Crystals of four elements, calculated volume per atom and density

The table below lists the volume per atom and density of 9 crystals of four elements, calculated at the r2SCAN level with VASP 6.6.1. The mean atomic mass is not a calculated result: it follows directly from the chemical formula.

\begin{tabular}{lrrrr}
\hline
crystal & structure & volume per atom (Å³) & mean atomic mass (u) & density (g/cm³) \\
\hline
Hf3Nb3CN5 & P4mm & 11.4 & 74.7 & 10.9 \\
Ni3IrSi3Ge & R3 & 12.1 & 65.6 & 9.0 \\
ZrSnPb2O6 & P4mm & 14.2 & 72.0 & 8.4 \\
Cu3SbTe3S & Cm & 25.6 & 90.9 & 5.9 \\
In2CuAgSe4 & I-4 & 26.3 & 89.6 & 5.7 \\
Cd2SiSnAs4 & Fmm2 & 26.1 & 83.9 & 5.3 \\
Sc3Al3WO12 & R3 & 10.5 & 31.1 & 4.9 \\
Al2GaInSb4 & I-42m & 30.7 & 90.7 & 4.9 \\
Si4GeSn2C3 & Cm & 16.4 & 45.8 & 4.6 \\
\hline
\end{tabular}

On the whole, crystals with a higher mean atomic mass also have a larger volume per atom. Compare Hf3Nb3CN5 with Si4GeSn2C3: mean atomic mass 74.7 u against 45.8 u, volume per atom 11.4 Å³ against 16.4 Å³. Here the higher mean atomic mass comes with a smaller volume per atom, contrary to the tendency. Another departure from the trend is seen with Cu3SbTe3S and In2CuAgSe4. The mean atomic mass of Cu3SbTe3S is higher than that of In2CuAgSe4 (90.9 u against 89.6 u), but the volume per atom of Cu3SbTe3S is smaller, at 25.6 Å³ compared with 26.3 Å³.